Summary of outward shift of the neighbours and density of states near the Fermi level across cobalt vacancies in crystals that contain oxygen

Below are 6 cobalt vacancies in crystals that contain oxygen with their outward shift of the neighbours and density of states near the Fermi level. All values were calculated with PBEsol in VASP.

```json
[
  {"crystal": "BaCoO3", "crystal structure": "P6_3/mmc", "defect": "Co vacancy, cell of 29 atoms", "mean outward shift of neighbours (Å)": 0.171, "DOS within 0.4 eV of the Fermi level (states/eV per atom)": 0.482},
  {"crystal": "CoPtO2", "crystal structure": "R-3m", "defect": "Co vacancy, cell of 27 atoms", "mean outward shift of neighbours (Å)": 0.081, "DOS within 0.4 eV of the Fermi level (states/eV per atom)": 0.489},
  {"crystal": "CoPdO2", "crystal structure": "R-3m", "defect": "Co vacancy, cell of 27 atoms", "mean outward shift of neighbours (Å)": 0.093, "DOS within 0.4 eV of the Fermi level (states/eV per atom)": 0.545},
  {"crystal": "Fe3Co3O8", "crystal structure": "R-3m", "defect": "Co vacancy (6-fold site), cell of 27 atoms", "mean outward shift of neighbours (Å)": 0.191, "DOS within 0.4 eV of the Fermi level (states/eV per atom)": 0.752},
  {"crystal": "CoO", "crystal structure": "R-3m", "defect": "Co vacancy, cell of 27 atoms", "mean outward shift of neighbours (Å)": 0.122, "DOS within 0.4 eV of the Fermi level (states/eV per atom)": 0.903},
  {"crystal": "CoNi2O3", "crystal structure": "P-3m1", "defect": "Co vacancy, cell of 23 atoms", "mean outward shift of neighbours (Å)": 0.149, "DOS within 0.4 eV of the Fermi level (states/eV per atom)": 0.987}
]
```

The density of states near the Fermi level ranges from 0.482 states/eV per atom for the Co vacancy in BaCoO3 up to 0.987 states/eV per atom for the Co vacancy in CoNi2O3. As far as this table goes, knowing the outward shift of the neighbours of a crystal tells you little about its density of states near the Fermi level.